So we have 9 crystals of space group P3m1. For each, the table shows the bulk modulus, formation energy, Poisson's ratio and Young's modulus, calculated with rVV10. The code was the unnamed code.

| crystal | bulk modulus (GPa) | formation energy (eV/atom) | Poisson's ratio | Young's modulus (GPa) |
|---|---|---|---|---|
| Mo2Te3Se | 42.41 | −0.26 | 0.23 | 67.7 |
| Ga3InTe4 | 25.88 | −0.31 | 0.26 | 37.0 |
| Sn4Se7S | 34.96 | −0.32 | 0.29 | 44.3 |
| PtSnSe2S2 | 43.94 | −0.38 | 0.28 | 56.8 |
| InGe2BiS5 | 41.54 | −0.47 | 0.34 | 41.0 |
| In4TeSeS2 | 29.11 | −0.47 | 0.29 | 36.3 |
| WMoSe2S2 | 54.70 | −0.72 | 0.24 | 86.5 |
| W3MoSe2S6 | 57.21 | −0.81 | 0.23 | 91.0 |
| VW3Se2S6 | 55.98 | −0.82 | 0.25 | 85.1 |

Put the bulk modulus next to the Young's modulus. Mostly, when one goes up, so does the other. The trend isn't perfect. Compare PtSnSe2S2 with Mo2Te3Se. Bulk modulus: 43.94 GPa and 42.41 GPa. Young's modulus: 56.8 GPa and 67.7 GPa. So PtSnSe2S2 has the higher bulk modulus, but its Young's modulus is lower.

Now group them. Crystals that contain tungsten: 3 of them, mean Young's modulus 87.5 GPa. All the others: mean Young's modulus 47.2 GPa. The Young's modulus runs from 36.3 GPa for In4TeSeS2 up to 91.0 GPa for W3MoSe2S6.

These results say nothing about whether the crystals can be made. Some of them have only been proposed on paper.